### The minimum direct gap, electron affinity, surface energy and ionisation energy of films that contain arsenic

This table holds calculated minimum direct gap, electron affinity, surface energy and ionisation energy for 10 films that contain arsenic. The method was PBEsol, run in GPAW with local orbitals.

```
crystal	crystal structure	film	minimum direct gap (eV)	electron affinity (eV)	surface energy (J/m²)	ionisation energy (eV)
Zn2AsI(11-20)	P3m1	8.3 Å	1.6	3.60	0.326	5.18
GaInSbAs(11-20)	P3m1	6.4 Å	0.8	4.47	0.411	4.83
In3Sb2As(010)	Imm2	13.5 Å	0.4	4.10	0.470	4.47
AlGa2BAs4(11-20)	P3m1	7.7 Å	1.3	3.91	0.494	5.07
AlIn2SbAs2(11-20)	P3m1	4.3 Å	1.7	3.51	0.508	5.05
AlGaSbAs(11-20)	P3m1	4.2 Å	1.6	3.61	0.542	5.23
InAs(110)	zinc blende	8.6 Å	0.9	3.91	0.574	4.85
Ga2SbAs(11-20)	R3m	8.3 Å	1.0	3.85	0.579	4.65
GaAlAs2(11-20)	P3m1	4.0 Å	1.9	3.62	0.629	5.52
AsP(11-20)	R3m	5.4 Å	0.6	4.69	0.792	4.97
```

Crystals with a larger minimum direct gap mostly have a smaller electron affinity. GaAlAs2(11-20) is an exception. Its minimum direct gap is larger than that of Zn2AsI(11-20), 1.9 eV against 1.6 eV. Yet its electron affinity is larger, 3.62 eV against 3.60 eV.